Using VASP 6.6.1 at the LDA level, I obtained the band gap, ionisation energy and electron affinity for 11 films that contain phosphorus, as tabulated below. Before these calculations, I relaxed the crystal structures with a different method, PBE.

| crystal | crystal structure | film | band gap (eV) | ionisation energy (eV) | electron affinity (eV) |
|---|---|---|---|---|---|
| Pb2PF(11-20) | R-3m | 4.2 Å | 1.0 | 4.335 | 3.314 |
| B2PN(11-20) | R3m | 8.7 Å | 0.2 | 5.063 | 4.890 |
| B7P5N2(110) | – | 11 Å, N at the surface | 0.3 | 5.242 | 4.924 |
| B7As2P5(110) | – | 11 Å, As at the surface | 0.2 | 5.472 | 5.223 |
| GaP(110) | zinc blende | 9.7 Å | 0.9 | 5.507 | 4.579 |
| AlGa2In2P5(11-20) | R3m | 8.0 Å | 1.3 | 5.583 | 4.290 |
| InP(110) | zinc blende | 4.2 Å | 1.7 | 5.598 | 3.877 |
| AlGa4P5(100) | I-4m2 | 7.8 Å | 1.2 | 5.615 | 4.424 |
| BP(10-10) | wurtzite | 5.5 Å | 0.9 | 5.658 | 4.765 |
| Al2AsP(11-20) | R3m | 7.9 Å | 1.2 | 5.729 | 4.517 |
| Al2InP3(11-20) | P3m1 | 8.0 Å | 1.4 | 5.767 | 4.399 |

Across the table, the band gap and the electron affinity broadly move in opposite directions. Compare Al2InP3(11-20) and Pb2PF(11-20). The band gap of Al2InP3(11-20) is larger (1.4 eV against 1.0 eV), but its electron affinity is larger (4.399 eV against 3.314 eV), contrary to the tendency.